### Crystals that contain titanium compared by minimum optical phonon frequency, volume per atom, Young's modulus and bulk modulus

The following table gathers the minimum optical phonon frequency, volume per atom, Young's modulus and bulk modulus of 10 crystals that contain titanium. All values come from calculations with PET-OMat-S, carried out in UPET 0.3.1.

```
crystal,structure,min. optical phonon at Γ (cm⁻¹),volume per atom (Å³),Young's modulus (GPa),bulk modulus (GPa)
Ti2VMn4W,R-3m,159.3,12.9,245.99,208.23
Ti3CoSi4,Pm,117.1,14.1,183.54,148.95
Ti3WSi8,Amm2,110.0,14.3,207.13,139.54
ZrTi2NbO8,C222,92.3,13.0,104.90,173.91
TiMo2N3,P6_3/mmc,88.4,10.0,480.50,313.15
Ti2TaWSi4,Pmm2,88.3,15.3,127.27,159.23
HfTiTa2O8,Cmm2,84.9,12.0,226.78,206.77
TiMnO4,Cmmm,74.9,10.2,209.24,200.30
HfTiAl3C4,P-6m2,60.0,11.4,337.12,188.16
TiNbCo4,Pmma,25.1,12.4,266.28,194.86
```

In most cases, a crystal with a higher bulk modulus has a smaller volume per atom, though this should be read as a tendency rather than a strict rule. The tendency does not hold for Ti2VMn4W and HfTiAl3C4. With a higher bulk modulus (208.23 GPa against 188.16 GPa), Ti2VMn4W still has a larger volume per atom (12.9 Å³ against 11.4 Å³). The bulk modulus ranges from 139.54 GPa for Ti3WSi8 up to 313.15 GPa for TiMo2N3.